Gallium-doped crystals that contain germanium, computed substitution energy and distance to the site's neighbours

This entry records calculated substitution energy and distance to the site's neighbours for 9 gallium-doped crystals that contain germanium. All values were obtained with SevenNet-l3i5 as implemented in SevenNet.

<table>
<tr><th>crystal</th><th>crystal structure</th><th>defect</th><th>substitution energy (eV)</th><th>mean distance to neighbours (Å)</th></tr>
<tr><td>SiGeSn2O8</td><td>Cmmm</td><td>Ga-doped, cell of 48 atoms</td><td>-0.06</td><td>2.013</td></tr>
<tr><td>GeSn2C</td><td>Cm</td><td>Ga-doped, cell of 36 atoms</td><td>-0.48</td><td>2.013</td></tr>
<tr><td>Si9Ge</td><td>R3m</td><td>Ga-doped, cell of 40 atoms</td><td>0.16</td><td>2.409</td></tr>
<tr><td>Si3Ge</td><td>P3m1</td><td>Ga-doped, cell of 36 atoms</td><td>0.21</td><td>2.429</td></tr>
<tr><td>Si5Ge3</td><td>R3m</td><td>Ga-doped, cell of 32 atoms</td><td>0.13</td><td>2.438</td></tr>
<tr><td>Si7Ge5</td><td>P3m1</td><td>Ga-doped, cell of 36 atoms</td><td>0.08</td><td>2.459</td></tr>
<tr><td>Si3Ge4Sn</td><td>P-43m</td><td>Ga-doped, cell of 32 atoms</td><td>-0.09</td><td>2.496</td></tr>
<tr><td>SiGe2Pb</td><td>P-4m2</td><td>Ga-doped, cell of 32 atoms</td><td>-0.09</td><td>2.516</td></tr>
<tr><td>GeSn</td><td>P3m1</td><td>Ga-doped, cell of 32 atoms</td><td>0.01</td><td>2.562</td></tr>
</table>

The substitution energy and the distance to the site's neighbours do not appear to be related in any clear way here. For the defect energies, the defects are neutral and atoms are exchanged with the pure elements.